Gap between filled and empty levels and maximum atomic spin moment of point defects in crystals that contain fluorine

The table lists the gap between filled and empty levels and maximum atomic spin moment of 6 point defects in crystals that contain fluorine, calculated with r2SCAN in GPAW. Before these calculations, PBE relaxes the crystal structures.

```
crystal    crystal structure                                                                     defect  gap between filled and empty levels (eV)  max. spin moment of an atom (μB)
LiF                   I4/mmm  H interstitial, +0.5% biaxial strain in the (001) plane, cell of 33 atoms                                     3.646                              0.26
KNaGeF6                F-43m                                                                    16.7% O                                     1.934                              0.55
KNiF3       cubic perovskite                                                 Au-doped, cell of 30 atoms                                     0.038                              1.74
CsCdF3                  R-3m                              25% Au, +3% biaxial strain in the (111) plane                                     1.212                              0.64
KBe2BO3F2                R32                                                K vacancy, cell of 35 atoms                                     0.000                              0.09
NaYF4                   R-3m                                                                      25% O                                     1.499                              0.51
```

The table reveals no clear link between the maximum atomic spin moment and the gap between filled and empty levels. The 3 crystals that contain potassium have a mean gap between filled and empty levels of 0.657 eV, the others one of 2.119 eV.